## Calculated minimum direct gaps for a set of crystals that contain strontium

Using AM05 within SIESTA, we calculated the minimum direct gaps of 10 crystals that contain strontium. The results are collected in the table. The geometries used here were obtained from an earlier relaxation with r2SCAN. The mean atomic mass is not a computed quantity but follows directly from the chemical formula.

<table>
<tr><th>crystal</th><th>structure</th><th>mean atomic mass (u)</th><th>minimum direct gap (eV)</th></tr>
<tr><td>Sr2ZrSnO6</td><td>P4/mbm</td><td>48.12</td><td>2.8</td></tr>
<tr><td>SrHfAl2O6</td><td>I-42m</td><td>41.61</td><td>3.2</td></tr>
<tr><td>Sr2TaInO6</td><td>Fm-3m</td><td>56.70</td><td>4.2</td></tr>
<tr><td>SrS</td><td>rock salt</td><td>59.84</td><td>3.0</td></tr>
<tr><td>SrTiAl2O6</td><td>I-42m</td><td>28.54</td><td>1.6</td></tr>
<tr><td>SrTiAl2O6</td><td>R32</td><td>28.54</td><td>2.0</td></tr>
<tr><td>Sr2InPO6</td><td>P4/mmm</td><td>41.70</td><td>1.8</td></tr>
<tr><td>Ba2SrCaLi4Bi4</td><td>C2/m</td><td>105.50</td><td>0.5</td></tr>
<tr><td>Ba3SrTa2O9</td><td>P6_3/mmc</td><td>67.03</td><td>3.8</td></tr>
<tr><td>SrAl2SnO6</td><td>I-42m</td><td>35.63</td><td>0.9</td></tr>
</table>

The present results reveal no clear association between mean atomic mass and minimum direct gap. Among the crystals considered, Sr2TaInO6 has the largest minimum direct gap (4.2 eV), while Ba2SrCaLi4Bi4 has the smallest (0.5 eV).